**Minimum direct gaps of crystals of space group F-43m**

This table reports calculated minimum direct gaps for 10 crystals of space group F-43m. The calculations were made with LDA in SIESTA 5.4.2. Before these calculations, I relaxed the crystal structures with r2SCAN. The mean atomic mass is fixed by the formula of each crystal and is therefore not a calculated result.

| crystal | mean atomic mass (u) | minimum direct gap (eV) |
|---|---|---|
| NaLiSiH6 | 7.1 | 1.6 |
| ZnAl4CdO8 | 29.6 | 3.3 |
| Sc4ZnCdO8 | 34.7 | 3.0 |
| ZnGa4CdO8 | 41.8 | 2.1 |
| ZnIn4CdO8 | 54.6 | 1.1 |
| BaSrZrHfO6 | 59.1 | 3.3 |
| CsRbAgAsCl6 | 61.4 | 2.2 |
| BaNaHfBiO6 | 64.4 | 1.2 |
| CsRbAgSbCl6 | 66.1 | 2.3 |
| CsRbAgBiCl6 | 74.8 | 2.7 |

Each step down the group in ZnAl4CdO8 3.3 eV, ZnGa4CdO8 2.1 eV, ZnIn4CdO8 1.1 eV brings a decrease in minimum direct gap. Sorting the crystals by minimum direct gap does not bring their mean atomic masses into any recognizable pattern.